Results for crystals that contain antimony: volume per atom and Debye temperature

The volume per atom and Debye temperature in this table rest on calculations with PET-OMat-S+D3(BJ) in UPET and cover 13 crystals that contain antimony.

| crystal | structure | volume per atom (Å³) | elastic Debye temperature (K) |
|---|---|---|---|
| GaIn2Sb3 | P3m1 | 32.980 | 193.9 |
| In4Sb2AsP | P-42m | 30.942 | 214.4 |
| Al3GaIn2Sb6 | C2 | 30.893 | 232.7 |
| Al2In4SbAs5 | Cm | 27.467 | 248.1 |
| AlGa4Sb5 | R3m | 28.870 | 255.8 |
| GaAlSb2 | R3m | 28.990 | 263.8 |
| Ga4InSbAs4 | R3m | 25.244 | 273.5 |
| Ga7Sb3As4 | R3m | 25.436 | 276.2 |
| Al4GaSb4As | Cm | 27.678 | 288.2 |
| TaNbSb2 | C2 | 20.783 | 305.1 |
| Ga5Sb2AsP2 | P1 | 23.840 | 316.9 |
| LuNiSb | half-Heusler | 19.660 | 325.8 |
| Al3SbAs2 | C222 | 24.780 | 338.4 |

As a rule, the volume per atom is smaller where the Debye temperature is higher, with some exceptions. Compared with Al2In4SbAs5, GaAlSb2 has a higher Debye temperature (263.8 K against 248.1 K) and still a volume per atom that is larger (28.990 Å³ against 27.467 Å³).